## Computed outward shift of the neighbours, defect formation energy and maximum shift of a host atom across point defects in crystals that contain copper

The outward shift of the neighbours, defect formation energy and maximum shift of a host atom of 10 point defects in crystals that contain copper were computed in UPET at the PET-MAD-S 1.6 level and are listed here.

```
crystal     crystal structure                                             defect  mean outward shift of neighbours (Å)  defect formation energy (eV)  max. shift of a host atom (Å)
Ba2CuHgO4              P4/mmm                       Hg vacancy, cell of 31 atoms                                   0.6                          1.74                            0.6
YCu                 CsCl type                        Y vacancy, cell of 31 atoms                                   0.2                          2.16                            0.2
Al2Cu            antifluorite                Al-on-Cu antisite, cell of 24 atoms                                   0.1                          0.31                            0.1
AlInCu2Se4                I-4  Al-on-Cu antisite (site 2 of 2), cell of 32 atoms                                   0.0                          0.65                            0.2
Ti2AlCu                  Pmmm                Ti-on-Al antisite, cell of 32 atoms                                   0.0                          1.38                            0.1
NaCuAs               P6_3/mmc                       Na vacancy, cell of 23 atoms                                   0.0                          2.36                            0.0
CuW                    P4/mmm                        W vacancy, cell of 31 atoms                                   0.0                          2.28                            0.1
MgCu4Sn                 F-43m                       Sn vacancy, cell of 23 atoms                                  −0.1                          1.70                            0.4
Cu2AgSn                  Cmcm                       Sn vacancy, cell of 31 atoms                                  −0.1                          1.22                            0.3
AlCu3Ag3Sn                 Pm                       Sn vacancy, cell of 31 atoms                                  −0.1                          1.12                            0.4
```

The highest defect formation energy in the table belongs to the Na vacancy in NaCuAs, at 2.36 eV, and the lowest to the Al-on-Cu antisite in Al2Cu, at 0.31 eV. No clear link between the defect formation energy and the maximum shift of a host atom appears in these data. Split by whether they contain aluminium, the crystals differ in mean defect formation energy: 0.86 eV for those 4, 1.91 eV for the others.